### Table of formation energy and volume per atom for crystals of space group P3m1

Below are the formation energy and volume per atom of 15 crystals of space group P3m1. These were computed, not measured. We used PBE as run in GPAW 26.7.0. Unlike the other columns, the mean atomic mass was not computed. It was derived from the formula.

| crystal | formation energy (eV/atom) | mean atomic mass (u) | volume per atom (Å³) |
|---|---|---|---|
| SiC3O8 | -1.08 | 16 | 15.60 |
| TiCrN2 | -0.82 | 32 | 11.50 |
| Al3SbN2 | -0.69 | 38 | 15.70 |
| Si12Sn3C | 0.20 | 44 | 21.21 |
| Nb3VSiC3 | -0.57 | 49 | 12.05 |
| Al3NiAg | -0.30 | 50 | 15.90 |
| TiTa2CrN4 | -0.76 | 65 | 12.31 |
| Si7Sn5 | 0.17 | 66 | 26.48 |
| Al3CuPt | -0.58 | 68 | 15.85 |
| AlSbAs2 | 0.00 | 75 | 27.34 |
| Zr2HfTaN4 | -1.52 | 75 | 11.61 |
| TaSiSnC | 0.56 | 85 | 17.02 |
| Rb5Ag3 | 0.09 | 94 | 59.29 |
| GeSn3 | 0.05 | 107 | 33.11 |
| PdPtPbSb | -0.34 | 158 | 21.94 |

Of all the crystals, Rb5Ag3 reached the largest volume per atom: 59.29 Å³. TiCrN2 had the smallest volume per atom: 11.50 Å³. We saw a tendency in the table. Where the volume per atom was larger, the formation energy was mostly higher too. An exception appeared with AlSbAs2. Its volume per atom of 27.34 Å³ exceeded the 17.02 Å³ of TaSiSnC. Its formation energy of 0.00 eV/atom was nonetheless lower than that of TaSiSnC, which was 0.56 eV/atom. The mean volume per atom was 12.78 Å³ for the 4 crystals that contain nitrogen. It was 24.16 Å³ for all other crystals. The volumes came from PBE, which usually gives them slightly too large. The densities are slightly too low as a result.